### Calculated minimum direct gap, density and volume per atom for a set of crystals of space group R3m

The following table summarizes calculated minimum direct gap, density and volume per atom for 7 crystals of space group R3m. The calculations employed r2SCAN as implemented in GPAW 26.7.0.

| crystal | minimum direct gap (eV) | density (g/cm³) | volume per atom (Å³) |
|---|---|---|---|
| YTaNi2Sn2 | 0.97 | 8.911 | 19.4 |
| ZnCdO2 | 0.34 | 6.283 | 13.9 |
| ZnCdTeSe | 1.20 | 5.600 | 28.5 |
| Al2BiSb | 0.90 | 5.196 | 30.7 |
| CsBrO3 | 4.36 | 4.285 | 20.2 |
| LiBSe2 | 0.26 | 4.005 | 18.2 |
| ScAlN2 | 3.57 | 3.339 | 12.4 |

No consistent trend connects the density with the minimum direct gap in the present data. The largest minimum direct gap in the table, 4.36 eV, belongs to CsBrO3, and the smallest, 0.26 eV, to LiBSe2.